# Calculated surface energy and density of states near the Fermi level of films with (001) faces

Using VASP 6.6.1, PBEsol calculations were carried out for 6 films with (001) faces. The table holds their calculated surface energy and density of states near the Fermi level.

| crystal | crystal structure | film | surface energy (J/m²) | DOS within 0.2 eV of the Fermi level (states/eV per atom) |
|---|---|---|---|---|
| Nb5Se2S2(001) | C2/m | 13.8 Å | 0.9 | 0.608 |
| MoP4(001) | C2/c | 10.8 Å | 1.2 | 0.299 |
| CdSe(001) | rock salt | 11.3 Å | 0.3 | 0.176 |
| LuBi(001) | rock salt | 18.4 Å | 0.6 | 0.156 |
| LiTiO2(001) | I4_1/amd | 8.4 Å | 0.9 | 0.236 |
| Al2Co(001) | I4/mmm | 4.1 Å | 1.7 | 1.282 |

Where the surface energy was higher, the density of states near the Fermi level was usually higher too. Against this, MoP4(001) had a higher surface energy than Nb5Se2S2(001) (1.2 J/m² and 0.9 J/m²), while its density of states near the Fermi level was lower (0.299 states/eV per atom and 0.608 states/eV per atom).